For this table we took 8 crystals of space group P1 and ran MACE-MPA-0 calculations in MACE to get their Young's modulus and density.

| crystal | Young's modulus (GPa) | density (g/cm³) |
|---|---|---|
| CdCu2GeTe4 | 31 | 5.7 |
| GaIn3Se3S3 | 41 | 5.2 |
| AlGa2InSb4 | 59 | 5.1 |
| AlGa2In3As6 | 66 | 5.0 |
| K3Ba2NaSn2O8 | 68 | 4.5 |
| Li2TiCoO4 | 151 | 4.1 |
| LuTaO4 | 169 | 9.1 |
| TaNb3P4 | 291 | 7.8 |

The highest density in the table belonged to LuTaO4 (9.1 g/cm³), and the lowest density belonged to Li2TiCoO4 (4.1 g/cm³). Here density did not follow Young's modulus in either direction in any clear way.